**Formation energy and density of states near the Fermi level computed for crystals that contain platinum**

We calculated the formation energy and density of states near the Fermi level of 12 crystals that contain platinum with PBEsol, using GPAW, and the results are collected in the following table.

```
crystal             formation energy (eV/atom)  DOS within 0.2 eV of the Fermi level (states/eV per atom)
LaZnGaPt (R3m)                          -0.694                                                      0.628
Co4NiPt2 (C2/m)                          0.010                                                      1.174
CoPtSi4 (P4/mmm)                        -0.540                                                      0.208
Ni2Pd3PtSi3 (Amm2)                      -0.704                                                      0.213
PdPt5SiGe2 (Amm2)                       -0.538                                                      0.212
MnCo5Pt2 (I4/mmm)                       -0.036                                                      1.262
Al2Pt (CdI2 type)                       -0.544                                                      0.343
PdPtSe2 (P-3m1)                         -0.207                                                      0.510
Pt3Mo2 (P-3m1)                           0.071                                                      1.264
Fe4Co5Pt (Cmmm)                          0.070                                                      0.950
Al5PtW2 (P4/mmm)                        -0.143                                                      0.521
Co3Pd2PtSi3 (Amm2)                      -0.542                                                      0.882
```

The density of states near the Fermi level is highest for Pt3Mo2 (1.264 states/eV per atom) and lowest for CoPtSi4 (0.208 states/eV per atom). The density of states near the Fermi level tends to be higher where the formation energy is higher, although the trend is not strict. Not all crystals follow this pattern. The formation energy is higher for PdPt5SiGe2 (-0.538 eV/atom) than for LaZnGaPt (-0.694 eV/atom), whereas the density of states near the Fermi level of PdPt5SiGe2 (0.212 states/eV per atom) is lower than that of LaZnGaPt (0.628 states/eV per atom). The formation energy of PdPt5SiGe2 (-0.538 eV/atom) is close to that of Co3Pd2PtSi3 (-0.542 eV/atom), whereas the density of states near the Fermi level is clearly different, 0.212 states/eV per atom against 0.882 states/eV per atom.